### Data brief: density and formation energy of crystals of space group Pm that contain germanium

The density and formation energy of 12 crystals of space group Pm that contain germanium were computed at the PBEsol level with GPAW. The table below gives the results.

<table>
<tr><th>crystal</th><th>density (g/cm³)</th><th>formation energy (eV/atom)</th></tr>
<tr><td>CoPt3SiGe3</td><td>12.3</td><td>-0.524</td></tr>
<tr><td>Co2Pt2Si3Ge</td><td>10.2</td><td>-0.634</td></tr>
<tr><td>CoNi2RuGe4</td><td>8.8</td><td>-0.335</td></tr>
<tr><td>Ru4Si3Ge</td><td>8.5</td><td>-0.503</td></tr>
<tr><td>Pd2Ru2Si3Ge</td><td>8.4</td><td>-0.584</td></tr>
<tr><td>ZrHfTi2Si2Ge2</td><td>7.2</td><td>-0.817</td></tr>
<tr><td>Ni6Pd2Si7Ge</td><td>6.8</td><td>-0.544</td></tr>
<tr><td>SiGe4SnN8</td><td>5.1</td><td>-0.196</td></tr>
<tr><td>SiGe6Sn</td><td>5.1</td><td>0.054</td></tr>
<tr><td>SiGeSnN4</td><td>5.0</td><td>-0.281</td></tr>
<tr><td>Si5Ge5Sn2</td><td>4.4</td><td>0.084</td></tr>
<tr><td>Si7GeSn4</td><td>4.2</td><td>0.103</td></tr>
</table>

Crystals with a higher formation energy mostly had a lower density. CoPt3SiGe3 (formation energy -0.524 eV/atom, density 12.3 g/cm³) and ZrHfTi2Si2Ge2 (formation energy -0.817 eV/atom, density 7.2 g/cm³) did not fit: the crystal with the higher formation energy had the higher density. For the 5 entries that contain tin, the mean formation energy came to -0.047 eV/atom. For the others it came to -0.563 eV/atom.